Reading a table of films that contain copper: surface energy and mean nearest-neighbour distance

Here 10 films that contain copper are set out with their surface energy and mean nearest-neighbour distance. None of these figures is measured: each was computed with PET-OMat-S in UPET 0.3.1.

```
crystal,crystal structure,film,surface energy (J/m²),mean nearest-neighbour distance (Å)
Cu3Se2(100),P-42_1m,12.5 Å,1.00,2.378
CoCu2(001),I4/mmm,16.5 Å,1.59,2.488
Cu3Pd2(10-11),R-3m,7.0 Å,1.55,2.515
Mn2Cu3(100),C2/m,11.0 Å,1.78,2.531
CuAg(001),P2_1/m,6.0 Å,1.08,2.555
HfTiCu2Ge2(100),I4mm,5.5 Å,1.85,2.561
AlCuAg(010),Imm2,4.8 Å,1.23,2.587
Al2Cu(001),P2/m,6.6 Å,0.93,2.665
Zr2Cu(110),C2/m,6.0 Å,1.60,2.674
CuSn4(110),Ccce,11.3 Å,0.41,2.701
```

In this table there is no clear relation between the surface energy and the mean nearest-neighbour distance. Looking down the surface energy column, the values run from 0.41 J/m² for CuSn4(110) up to 1.85 J/m² for HfTiCu2Ge2(100).